Calculated shear modulus, Debye temperature, Grüneisen parameter and volume per atom of crystals that contain aluminium

The table lists the shear modulus, Debye temperature, Grüneisen parameter and volume per atom of 18 crystals that contain aluminium. All values were calculated with PET-OMAD-S in UPET.

| crystal | structure | shear modulus (GPa) | elastic Debye temperature (K) | Grüneisen parameter at 300 K | volume per atom (Å³) |
|---|---|---|---|---|---|
| AlGaInSb3 | Imm2 | 24 | 226 | 0.4 | 30.651 |
| AlGa2InP4 | P-42m | 38 | 374 | 0.5 | 21.443 |
| AlGa2Sb3 | P3m1 | 27 | 249 | 0.6 | 28.703 |
| AlIn3P4 | P-4m2 | 33 | 320 | 0.6 | 24.044 |
| AlBAsN | R3m | 88 | 649 | 0.7 | 12.357 |
| Ti3AlN4 | Pm-3m | 180 | 933 | 0.7 | 9.164 |
| AlBiO3 | R3c | 75 | 440 | 0.8 | 11.021 |
| AlInO3 | R3c | 95 | 599 | 0.9 | 10.217 |
| Al4C3 | R-3m | 106 | 871 | 1.1 | 11.488 |
| Li4Al4SiGe3 | P-43m | 46 | 492 | 1.2 | 17.467 |
| TiAl3 | Cmmm | 55 | 531 | 1.2 | 15.845 |
| TiTaAl6 | Cmmm | 88 | 540 | 1.7 | 15.582 |
| ScAlRh2 | P4/mmm | 78 | 426 | 1.7 | 14.541 |
| AlRu | CsCl type | 99 | 492 | 1.8 | 13.154 |
| ZrAl3 | Cu3Au type | 58 | 477 | 1.9 | 16.880 |
| TiAlCu2 | Heusler | 50 | 398 | 1.9 | 13.211 |
| Al3PtRhIr | P4mm | 75 | 355 | 2.2 | 13.624 |
| TaAl3 | P4/mmm | 35 | 304 | 2.3 | 16.326 |

Crystals with a higher shear modulus tend to have a higher Debye temperature. Al3PtRhIr and Li4Al4SiGe3 go against this trend. The shear modulus of Al3PtRhIr is higher (75 GPa against 46 GPa). Yet its Debye temperature is lower: 355 K against 492 K. Ti3AlN4 has the highest Debye temperature, 933 K. AlGaInSb3 has the lowest Debye temperature, 226 K.